The following values of static permittivity, lattice parameter c and density were obtained from PBEsol calculations in the unnamed plane-wave code for 9 crystals of space group P1 that contain nitrogen. The column of mean atomic mass requires no calculation, as it is determined by the formula.

| crystal | static relative permittivity | c (Å) | mean atomic mass (u) | density (g/cm³) |
|---|---|---|---|---|
| Si2GeN4 | 9 | 7.9321 | 26.40 | 3.94 |
| Mg4SiGeSn2N8 | 10 | 6.7539 | 34.21 | 4.53 |
| Mg4Si2GeSnN8 | 9 | 6.6369 | 28.55 | 4.05 |
| Ti3GeN4O2 | 11 | 5.8136 | 30.43 | 3.19 |
| ZrHf2Si3N8 | 20 | 5.7524 | 46.04 | 6.61 |
| AlGa3In2N6 | 11 | 5.6930 | 45.82 | 6.13 |
| B3P2C6N | 8 | 5.5323 | 15.04 | 3.37 |
| SiGe3N4O2 | 7 | 5.4342 | 33.40 | 4.16 |
| B3PC6N2 | 8 | 5.3216 | 13.62 | 3.43 |

The static permittivity ranges from 7 for SiGe3N4O2 to 20 for ZrHf2Si3N8. In most cases, the crystals with a higher static permittivity are also those with a higher mean atomic mass. An exception is found in Si2GeN4 and SiGe3N4O2: although the static permittivity of Si2GeN4 is higher (9 against 7), its mean atomic mass is lower than that of SiGe3N4O2 (26.40 u against 33.40 u).